# Computed values of densities of states near the Fermi level for crystals of four elements

The table below lists the densities of states near the Fermi level of 18 crystals of four elements, as calculated with PBE in GPAW 26.7.0. The crystal structures had been relaxed with PBEsol before these calculations were made. It should be kept in mind that the mean atomic mass depends only on the formula and is not a computed result.

```
crystal,structure,mean atomic mass (u),DOS within 0.2 eV of the Fermi level (states/eV per atom)
AlGaPN,Pm,35,0.07
ZrCrCN,R3m,42,0.53
ZrHfVO6,P3m1,46,0.31
Li4ZnIn2Co,R3m,48,0.45
NiPdSiGe,Pmc2_1,66,0.28
HfTaMoSi6,P2,69,0.28
TiTaWC3,P3m1,75,0.34
Zr2HfTaSi4,Pmm2,82,0.48
PdRu3SiGe3,Pm,82,0.46
Cs2LiAsBr6,P4/mmm,83,0.22
LiLaAg4Ge4,P4mm,87,0.43
NiCu3Ag2Sn2,Pm,88,0.35
Li2PbBiN,P4mm,89,0.11
TaAlNiRu,P4mm,92,0.88
HfTaAlC,P-3m1,100,0.31
TiTaNb2Ru4,Amm2,102,0.94
CaCoNiBi2,I-4m2,115,0.86
Pt2Ir2Si3Ge,Pm,116,0.14
```

The density of states near the Fermi level ranges from 0.07 states/eV per atom for AlGaPN to 0.94 states/eV per atom for TiTaNb2Ru4. When the mean atomic mass is compared with the density of states near the Fermi level, no consistent pattern is found for these crystals.